# Degree of spin polarisation near the Fermi level, net spin moment per atom and density of states near the Fermi level for a set of crystals of space group P4mm

The table lists degree of spin polarisation near the Fermi level, net spin moment per atom and density of states near the Fermi level for 12 crystals of space group P4mm, calculated with PBE in CP2K. Relaxation of the structures had been done earlier, with PBEsol. Mean atomic masses come from the chemical formulas, not from the calculations.

```
crystal      degree of spin polarisation (%)  net moment per atom (μB)  DOS within 0.2 eV of the Fermi level (states/eV per atom)  mean atomic mass (u)
Mn2Au2SbAs                              11.0                      0.05                                                        0.5                116.75
PtRuSiGe                                20.5                      0.11                                                        0.6                 99.22
InFeCuMo                                 4.9                      0.57                                                        0.7                 82.54
TiSbO3                                  67.3                      0.16                                                        0.3                 43.52
Al3CoNiRh                               21.1                      0.09                                                        0.4                 50.25
Mn3Ni2Pt3                                1.2                      1.55                                                        0.9                108.43
MgFeCuMo                                32.0                      0.62                                                        0.7                 59.91
Mn3GaCo3Ge                               8.7                      1.25                                                        0.8                 60.50
Fe3Cu5                                  50.3                      0.99                                                        0.6                 60.66
VPbO3                                  100.0                      0.20                                                        0.2                 61.23
Mn3In2Ru3C2                             24.4                      0.76                                                        0.6                 72.17
Mn3Rh3Sn2                                5.2                      1.21                                                        0.9                 88.87
```

On the whole, the density of states near the Fermi level is lower for crystals whose degree of spin polarisation near the Fermi level is higher. Not every pair fits. Although the degree of spin polarisation near the Fermi level of MgFeCuMo is higher than that of Mn2Au2SbAs (32.0 %, 11.0 %), its density of states near the Fermi level, 0.7 states/eV per atom, is higher than the 0.5 states/eV per atom of Mn2Au2SbAs.